The table below holds 15 crystals of three elements. Its columns give the mean nearest-neighbour distance and density. The values come from calculations with PET-OMAD-S+D3(BJ) in UPET. The column for mean atomic mass comes from the chemical formula alone.

\begin{tabular}{lrrrr}
\hline
crystal & structure & mean nearest-neighbour distance (Å) & mean atomic mass (u) & density (g/cm³) \\
\hline
Mg2PCl & P-6m2 & 2.546 & 28.76 & 2.21 \\
PNO & Cc & 1.581 & 20.33 & 2.75 \\
Si2N2O & Cmc2\_1 & 1.667 & 20.04 & 2.83 \\
Mg2PBr & P-6m2 & 2.604 & 39.87 & 2.84 \\
Si3C3N8 & P-6 & 1.533 & 16.60 & 3.42 \\
MgZnO2 & P6\_3mc & 1.960 & 30.42 & 4.34 \\
AgNO2 & Imm2 & 1.482 & 38.47 & 5.10 \\
MgZn7O8 & Cm & 1.957 & 38.12 & 5.45 \\
AlGa4Sb5 & R3m & 2.615 & 91.47 & 5.50 \\
TaVO5 & P2\_1/m & 1.798 & 44.56 & 5.85 \\
YAgSe2 & P3m1 & 2.605 & 88.68 & 6.06 \\
GaInN2 & P3m1 & 2.002 & 53.14 & 6.69 \\
HfSiC2 & R3m & 1.954 & 57.65 & 7.49 \\
Bi4Te3S3 & C2/m & 2.832 & 131.49 & 7.65 \\
W3SeS5 & Cm & 2.400 & 87.87 & 8.64 \\
\hline
\end{tabular}

- The mean nearest-neighbour distance and the mean atomic mass tend to go together. A larger mean nearest-neighbour distance mostly comes with a higher mean atomic mass.
- Mg2PCl and TaVO5 do not fit the tendency. Mg2PCl has a larger mean nearest-neighbour distance (2.546 Å, against 1.798 Å for TaVO5). Its mean atomic mass is lower all the same (28.76 u, against 44.56 u).
- We see the same break with Si2N2O and AgNO2. For Si2N2O, the mean nearest-neighbour distance is 1.667 Å. For AgNO2, it is 1.482 Å. So Si2N2O has the larger mean nearest-neighbour distance of the two. Still, its mean atomic mass is lower: 20.04 u for Si2N2O and 38.47 u for AgNO2.
- Mg2PBr and AlGa4Sb5 are a useful pair. They share nearly the same mean nearest-neighbour distance (2.604 Å and 2.615 Å). Yet their mean atomic mass is clearly different (39.87 u and 91.47 u).